**Computed maximum gap near the Fermi level and maximum shift of a host atom across point defects in crystals that contain bismuth**

This page gives calculated maximum gap near the Fermi level and maximum shift of a host atom for 10 point defects in crystals that contain bismuth. The calculations were done in the unnamed code at the PBEsol level.

| crystal | crystal structure | defect | max. gap near the Fermi level (eV) | max. shift of a host atom (Å) |
|---|---|---|---|---|
| KBiS2 | R-3m | Ar interstitial, cell of 29 atoms | 1.446 | 0.36 |
| SrAgBiSe3 | P2_1/m | Bi vacancy, cell of 23 atoms | 1.336 | 0.30 |
| RbBiTe2 | P6_3/mmc | Bi vacancy, cell of 31 atoms | 0.901 | 0.06 |
| Bi4Sb2Te9 | – | Bi-on-Te antisite (next to 3 Bi), sheet, cell of 30 atoms | 0.657 | 0.14 |
| SiBiTe3 | – | Si-on-Bi antisite, sheet, cell of 30 atoms | 0.612 | 0.28 |
| GeBi2Te4 | – | Bi vacancy (site 1 of 2), sheet, cell of 27 atoms | 0.557 | 0.43 |
| Bi5SbTe9 | – | Te vacancy (site 5 of 9), sheet, cell of 29 atoms | 0.526 | 0.28 |
| ZrAg3Bi3S8 | R-3m | Ag-on-S antisite (5-fold site), cell of 30 atoms | 0.509 | 0.56 |
| ScFeBi2O6 | R3 | Fe-on-Bi antisite (site 2 of 2), cell of 30 atoms | 0.433 | 0.33 |
| Al2In2BiP3 | Pm | Bi-on-In antisite (next to 1 Bi and 3 P), cell of 32 atoms | 0.217 | 0.25 |

The largest maximum shift of a host atom in the table belongs to the Ag-on-S antisite in ZrAg3Bi3S8 (0.56 Å), the smallest maximum shift of a host atom to the Bi vacancy in RbBiTe2 (0.06 Å). There is no clear pattern linking the maximum shift of a host atom to the maximum gap near the Fermi level in this table. Crystals that contain tellurium (5 of them) have a mean maximum shift of a host atom of 0.24 Å, compared with 0.36 Å for the others.